The table that follows gathers 13 crystals that contain zinc together with their volume per atom and effective electron mass. The values are not measured but calculated, with LDA as implemented in the unnamed plane-wave code.

| crystal | structure | volume per atom (Å³) | electron mass (mₑ) |
|---|---|---|---|
| MnZn6O8 | Fm-3m | 9.8 | 2.342 |
| Zn5CdTe6 | C222 | 25.1 | 0.052 |
| Zn6TeSe3S2 | P3m1 | 21.4 | 0.109 |
| Cs2ZnPbBr6 | Pmm2 | 33.6 | 0.259 |
| Zn2HgSeS2 | Cm | 21.3 | 0.080 |
| MgZn4CdSe6 | P3m1 | 23.0 | 0.099 |
| ZnAl2SiO6 | I4/m | 9.7 | 0.345 |
| ZnIn2O4 | spinel | 12.3 | 0.191 |
| MgZn3Hg2Se6 | P31m | 24.1 | 0.060 |
| Mg2ZnCd2HgTe6 | C2 | 31.7 | 0.082 |
| ZnSnO2 | P4mm | 16.1 | 0.489 |
| MgZnAl4O8 | F-43m | 9.2 | 0.382 |
| ZnGa2SiO6 | I4/m | 9.9 | 0.354 |

There is a tendency, though not a strict one, for the effective electron mass to decrease as the volume per atom increases. Consider Cs2ZnPbBr6 and Zn2HgSeS2. The volume per atom is 33.6 Å³ for Cs2ZnPbBr6 and 21.3 Å³ for Zn2HgSeS2, so Cs2ZnPbBr6 has the larger volume per atom. Its effective electron mass, however, is larger: 0.259 mₑ, as against 0.080 mₑ.

A further exception concerns ZnSnO2 and ZnAl2SiO6: ZnSnO2 has the larger volume per atom (16.1 Å³ against 9.7 Å³), yet its effective electron mass of 0.489 mₑ is larger than the 0.345 mₑ of ZnAl2SiO6. If I take only the 6 crystals that contain oxygen, the mean volume per atom comes to 11.2 Å³. The remaining crystals give a mean of 25.7 Å³.